Notes on films with (100) faces that contain tellurium: work function and density of states near the Fermi level

This table gives the work function and density of states near the Fermi level of 6 films with (100) faces that contain tellurium. The values are results of calculations with r2SCAN+SOC in the unnamed plane-wave code. Each structure had first been relaxed with a different method, r2SCAN.

| crystal | crystal structure | film | work function (eV) | DOS within 0.2 eV of the Fermi level (states/eV per atom) |
|---|---|---|---|---|
| La4InTe3(100) | I4/mmm | 6.4 Å | 3.18 | 0.5 |
| ThSbTe(100) | P4/nmm | 10.9 Å | 4.05 | 0.4 |
| In3SbTe2(100) | Immm | 8.6 Å | 4.50 | 0.3 |
| La2SbTe3(100) | P4/nmm | 11.1 Å | 4.68 | 0.5 |
| Cu2SiTe3(100) | Imm2 | 8.4 Å | 4.90 | 0.2 |
| Cu2SnTe3(100) | Imm2 | 6.5 Å | 4.90 | 0.3 |

Crystals with a higher density of states near the Fermi level tend to have a smaller work function. The rule is not strict. Not every pair follows this. La2SbTe3(100) has a density of states near the Fermi level of 0.5 states/eV per atom, and ThSbTe(100) one of 0.4 states/eV per atom. The work function of La2SbTe3(100) is larger, however, at 4.68 eV compared with 4.05 eV.